Using WC in FLEUR, we calculated the band gaps of 10 crystals that contain indium, and the results are collected in the table below. The crystal structures had already been relaxed with PBEsol before these calculations were made. Mean atomic masses come straight from the formulae rather than from the calculations.

```json
[
  {"crystal": "InCuAu2Sn2", "structure": "Immm", "mean atomic mass (u)": 135.0, "band gap (eV)": 0.000},
  {"crystal": "InBiSbAs", "structure": "R3m", "mean atomic mass (u)": 130.1, "band gap (eV)": 0.000},
  {"crystal": "Ce3InO", "structure": "Pm-3m", "mean atomic mass (u)": 110.2, "band gap (eV)": 0.000},
  {"crystal": "InBSb2", "structure": "P3m1", "mean atomic mass (u)": 92.3, "band gap (eV)": 0.000},
  {"crystal": "InN", "structure": "zinc blende", "mean atomic mass (u)": 64.4, "band gap (eV)": 0.000},
  {"crystal": "AlIn3P4", "structure": "P-43m", "mean atomic mass (u)": 61.9, "band gap (eV)": 1.162},
  {"crystal": "AlInS3", "structure": "R3c", "mean atomic mass (u)": 47.6, "band gap (eV)": 1.582},
  {"crystal": "YSc3In2N6", "structure": "Pmmm", "mean atomic mass (u)": 44.8, "band gap (eV)": 0.645},
  {"crystal": "AlGaInN3", "structure": "P3m1", "mean atomic mass (u)": 42.3, "band gap (eV)": 0.811},
  {"crystal": "Sc5InN6", "structure": "C2/m", "mean atomic mass (u)": 35.3, "band gap (eV)": 0.660}
]
```

A higher mean atomic mass tends to go with a smaller band gap in this table. The trend is not without exceptions. The mean atomic mass of AlInS3 is higher than that of Sc5InN6, 47.6 u compared with 35.3 u, but the band gap of AlInS3 is larger: 1.582 eV against 0.660 eV. Among the 3 crystals that contain aluminium, the mean band gap comes to 1.185 eV, whereas the other crystals average 0.186 eV.